Band gaps of crystals that contain zinc

For 7 crystals that contain zinc, the band gaps were computed at the PBEsol+D3(BJ)+U level in VASP and are listed here. Before these calculations, all structures had already been relaxed with PBEsol. The mean atomic mass in the table was taken from the formula, not calculated.

```json
[
  {"crystal": "NaZnHF2", "structure": "Pmmm", "mean atomic mass (u)": 25.5, "band gap (eV)": 3.459},
  {"crystal": "NaZnHCl2", "structure": "Pmmm", "mean atomic mass (u)": 32.1, "band gap (eV)": 2.669},
  {"crystal": "ZnS", "structure": "R3m", "mean atomic mass (u)": 48.7, "band gap (eV)": 2.617},
  {"crystal": "NaZnHBr2", "structure": "Pmmm", "mean atomic mass (u)": 49.8, "band gap (eV)": 1.874},
  {"crystal": "ZnSe", "structure": "R3m", "mean atomic mass (u)": 72.2, "band gap (eV)": 1.666},
  {"crystal": "ZnTe", "structure": "R3m", "mean atomic mass (u)": 96.5, "band gap (eV)": 1.559},
  {"crystal": "NaZnHI2", "structure": "Pmmm", "mean atomic mass (u)": 68.6, "band gap (eV)": 0.516}
]
```

There was a general trend in the table for the band gap to be smaller when the mean atomic mass was higher. Comparing ZnSe with NaZnHI2 gave an exception. ZnSe had a higher mean atomic mass, 72.2 u against 68.6 u, and still a band gap that was larger, 1.666 eV against 0.516 eV.

NaZnHF2 came out with the largest band gap, 3.459 eV, while NaZnHI2 had the smallest band gap, 0.516 eV. The band gap fell steadily along NaZnHF2 3.459 eV, NaZnHCl2 2.669 eV, NaZnHBr2 1.874 eV, NaZnHI2 0.516 eV, a series in which one element was replaced by the next one down its group.